Here 8 films with (11-20) faces that contain phosphorus are set out with their band gap, mean nearest-neighbour distance, work function and surface energy. None of these figures is measured: each was computed with r2SCAN in VASP 6.6.1.

| crystal | crystal structure | film | band gap (eV) | mean nearest-neighbour distance (Å) | work function (eV) | surface energy (J/m²) |
|---|---|---|---|---|---|---|
| SrZrPI(11-20) | R3m | 6.0 Å | 0.000 | 2.7766 | 2.36 | 0.6 |
| In2AsP(11-20) | R-3m | 7.8 Å | 0.000 | 2.6316 | 4.91 | 0.6 |
| AlIn2SbP2(11-20) | P-3m1 | 5.7 Å | 0.000 | 2.6041 | 4.48 | 0.6 |
| NbP(11-20) | WC type | 6.6 Å | 0.000 | 2.4722 | 4.03 | 2.4 |
| AlP(11-20) | NiAs type | 8.9 Å | 0.000 | 2.4233 | 5.57 | 1.1 |
| MoP(11-20) | WC type | 4.8 Å | 0.000 | 2.3997 | 4.82 | 2.3 |
| AlGeP(11-20) | P3m1 | 5.9 Å | 0.000 | 2.3486 | 5.18 | 1.1 |
| Nb2PC(11-20) | P6_3/mmc | 8.2 Å | 0.000 | 2.2399 | 4.10 | 2.6 |

Crystals with a larger mean nearest-neighbour distance tend, on the whole, to have a lower surface energy. Compare NbP(11-20) with AlGeP(11-20): NbP(11-20) has the larger mean nearest-neighbour distance, 2.4722 Å as against 2.3486 Å, and yet its surface energy (2.4 J/m²) is higher than that of AlGeP(11-20) (1.1 J/m²).